For 16 crystals of space group R3m I ran PBEsol calculations in Quantum ESPRESSO 7.5 to get the effective hole mass, mean nearest-neighbour distance and effective electron mass. The values are in the table.

| crystal | hole mass (mₑ) | mean nearest-neighbour distance (Å) | electron mass (mₑ) |
|---|---|---|---|
| CdPbTe2 | 0.4 | 2.885 | 0.414 |
| CsRbBr2O6 | 1.8 | 1.970 | 0.824 |
| HfSiGe4N8 | 0.8 | 1.931 | 0.265 |
| Si4SnC5 | 0.6 | 1.901 | 0.367 |
| ZnAlAsS | 0.3 | 2.355 | 0.161 |
| Ga3AlAs4 | 0.1 | 2.451 | 0.041 |
| Rb2K2ZnP2 | 2.1 | 2.850 | 0.268 |
| Be4CdS5 | 0.7 | 2.126 | 0.590 |
| ZnSe | 0.2 | 2.438 | 0.093 |
| Y2GaInN4 | 0.6 | 2.306 | 0.319 |
| Mg2Cd3Te5 | 0.2 | 2.801 | 0.097 |
| Ca2AuN | 2.8 | 2.572 | 0.136 |
| ZnGaTlO4 | 0.6 | 1.998 | 0.125 |
| NaAgBrCl | 1.1 | 2.792 | 0.290 |
| ZnSiN2 | 0.6 | 1.777 | 0.227 |
| SrAsH | 0.2 | 1.955 | 0.344 |

The mean nearest-neighbour distance of CdPbTe2, 2.885 Å, is the largest mean nearest-neighbour distance here, while that of ZnSiN2, 1.777 Å, is the smallest mean nearest-neighbour distance. I find no clear relation between the effective electron mass and the mean nearest-neighbour distance in this table. HfSiGe4N8 and Rb2K2ZnP2 have nearly the same effective electron mass (0.265 mₑ and 0.268 mₑ), but clearly different mean nearest-neighbour distances (1.931 Å and 2.850 Å).